Listed are 7 point defects in crystals that contain chlorine and their gap between filled and empty levels and change in volume per atom. The calculations used r2SCAN and were carried out in VASP.

| crystal | crystal structure | defect | gap between filled and empty levels (eV) | change in volume (%) |
|---|---|---|---|---|
| Cs2LiYCl6 | Fm-3m | Tl-doped, cell of 40 atoms | 5.47 | -0.8 |
| Li3BrCl2 | Immm | Te-doped, cell of 30 atoms | 1.10 | 3.2 |
| LaBr2Cl | Pm | 25% Ca | 0.10 | 0.5 |
| Rb2ZnNiCl6 | P-3m1 | Ba-doped, cell of 30 atoms | 0.02 | -2.0 |
| Cs2SnCl6 | Fm-3m | Cr-doped, cell of 36 atoms | 0.00 | -1.5 |
| Cu4BrCl3 | P3m1 | 25% Mg | 0.00 | 7.1 |
| YBi2ClO4 | P4/mmm | 12.5% Cd | 0.00 | -0.5 |

- Cu4BrCl3 with 25% Mg has the largest change in volume per atom in the table, 7.1 %. The smallest change in volume per atom belongs to Ba-doped Rb2ZnNiCl6, at -2.0 %.
- The gap between filled and empty levels does not follow the change in volume per atom in any consistent way here.
- The mean change in volume per atom is 3.6 % for the 3 crystals that contain bromine and -1.2 % for all others.